**Volume per atom, maximum zone-centre phonon frequency without LO shift and minimum optical phonon frequency of crystals of space group Cmmm that contain tin**

The volume per atom, maximum zone-centre phonon frequency without LO shift and minimum optical phonon frequency listed here for 9 crystals of space group Cmmm that contain tin are calculated values. We obtained them with SevenNet-l3i5 in SevenNet 0.13.0. The mean atomic mass in the table is not a result of the calculations. It follows directly from the formula.

| crystal | volume per atom (Å³) | max. phonon at Γ, no LO shift (cm⁻¹) | min. optical phonon at Γ (cm⁻¹) | mean atomic mass (u) |
|---|---|---|---|---|
| AgSn3 | 25.758 | 95.53 | -38 | 116 |
| Zn3SnS4 | 18.528 | 256.87 | -96 | 55 |
| Ba3Zr2SnO9 | 15.152 | 729.81 | 76 | 57 |
| Ba3HfSn2O9 | 14.730 | 723.75 | 81 | 65 |
| SnTeO4 | 13.703 | 604.98 | -116 | 52 |
| HfSnO4 | 12.712 | 737.56 | 115 | 60 |
| IrSnO4 | 11.899 | 740.11 | 87 | 62 |
| Hf3SnO8 | 11.036 | 657.02 | -244 | 65 |
| SnSiO4 | 10.147 | 800.23 | 146 | 35 |

The volume per atom and the maximum zone-centre phonon frequency without LO shift mostly move in opposite directions: a larger volume per atom usually comes with a lower maximum zone-centre phonon frequency without LO shift. Ba3Zr2SnO9 and SnTeO4 are an example where the tendency fails: the volume per atom of Ba3Zr2SnO9 is larger (15.152 Å³ against 13.703 Å³), and still its maximum zone-centre phonon frequency without LO shift, 729.81 cm⁻¹, is higher than the 604.98 cm⁻¹ found for SnTeO4. Of the crystals listed, AgSn3 has the largest volume per atom (25.758 Å³) and SnSiO4 the smallest (10.147 Å³). Negative entries in the phonon frequency table are how we record imaginary frequencies. An imaginary frequency means the structure is not stable in this form.